Worked example: change in volume per atom, maximum gap near the Fermi level and distance to the site's neighbours of point defects in crystals that contain hafnium

This exercise uses 8 point defects in crystals that contain hafnium. Their change in volume per atom, maximum gap near the Fermi level and distance to the site's neighbours come from calculations with r2SCAN in VASP.

| crystal | crystal structure | defect | change in volume (%) | max. gap near the Fermi level (eV) | mean distance to neighbours (Å) |
|---|---|---|---|---|---|
| Hf2N2O | C2/m | 16.7% C | 0.836 | 0.44 | 2.15 |
| HfTiO4 | P2_12_12 | Ga-doped, cell of 24 atoms | 0.380 | 3.05 | 2.01 |
| HfSiC2 | P3m1 | As-doped, cell of 32 atoms | 3.992 | 0.49 | 2.22 |
| ZrHfO4 | I4_1/a | Cu-doped, cell of 24 atoms | -1.044 | 3.42 | 1.95 |
| HfSi2SnO8 | I-4m2 | 25% In | 7.464 | 3.09 | 1.99 |
| Zr3HfO8 | Pmm2 | 12.5% N | 2.158 | 1.63 | 2.14 |
| HfSnO4 | Pmn2_1 | 12.5% N | 1.582 | 1.22 | 2.15 |
| Ba2HfTiO6 | Amm2 | Ni-doped, cell of 40 atoms | -0.874 | 1.61 | 1.88 |

As a rule, the distance to the site's neighbours is smaller in the crystals whose maximum gap near the Fermi level is larger. The rule is not strict. The trend fails for Ga-doped HfTiO4 and Ni-doped Ba2HfTiO6. Their maximum gap near the Fermi level values are 3.05 eV and 1.61 eV. Their distance to the site's neighbours values are 2.01 Å and 1.88 Å. The distance to the site's neighbours of Ga-doped HfTiO4 is larger, although its maximum gap near the Fermi level is larger. The maximum gap near the Fermi level ranges from 0.44 eV for Hf2N2O with 16.7% C to 3.42 eV for Cu-doped ZrHfO4.